Volume per atom and band gap in a set of crystals of space group C2 that contain selenium

The volume per atom and band gap shown for the following 15 crystals of space group C2 that contain selenium were obtained by calculation, with HSE06 as the method and VASP as the code. The mean atomic mass in the table follows from the chemical formula alone.

| crystal | volume per atom (Å³) | band gap (eV) | mean atomic mass (u) |
|---|---|---|---|
| ZnCuAgSnSe4 | 25.004 | 0.97 | 83.92 |
| AlGa3Ag4Se8 | 24.988 | 1.62 | 81.21 |
| Al3InAg4Se8 | 25.577 | 1.90 | 78.69 |
| CdCu2SnSe2S2 | 23.144 | 0.96 | 72.53 |
| CdCu2GeSe2S2 | 21.718 | 1.30 | 66.77 |
| In2Ag2Te3Se | 32.607 | 0.96 | 113.39 |
| Li2Ga2TeSe3 | 24.892 | 2.94 | 64.73 |
| In2Ag2TeSe3 | 29.672 | 0.96 | 101.24 |
| Al2Ag2TeSe3 | 26.184 | 2.18 | 79.28 |
| CaCu2GeSe2S2 | 22.415 | 2.20 | 57.73 |
| ZnCu2GeSe2S2 | 20.386 | 1.33 | 60.90 |
| AlIn3Ag4Se8 | 27.346 | 1.26 | 89.67 |
| CdAg2SiSe2S2 | 24.066 | 1.74 | 72.29 |
| Cu2GePbSe2S2 | 22.891 | 1.71 | 78.62 |
| BeCu2GeTe2Se2 | 23.004 | 0.91 | 77.73 |

Crystals with a higher mean atomic mass tend to have a larger volume per atom as well. One exception is Cu2GePbSe2S2. Its mean atomic mass of 78.62 u is higher than the 64.73 u of Li2Ga2TeSe3, but its volume per atom, 22.891 Å³, is smaller than that of Li2Ga2TeSe3, 24.892 Å³. The volume per atom ranges from 20.386 Å³ for ZnCu2GeSe2S2 to 32.607 Å³ for In2Ag2Te3Se. Of the crystals listed, 4 contain indium. Their mean volume per atom is 28.800 Å³, compared with 23.517 Å³ for the others.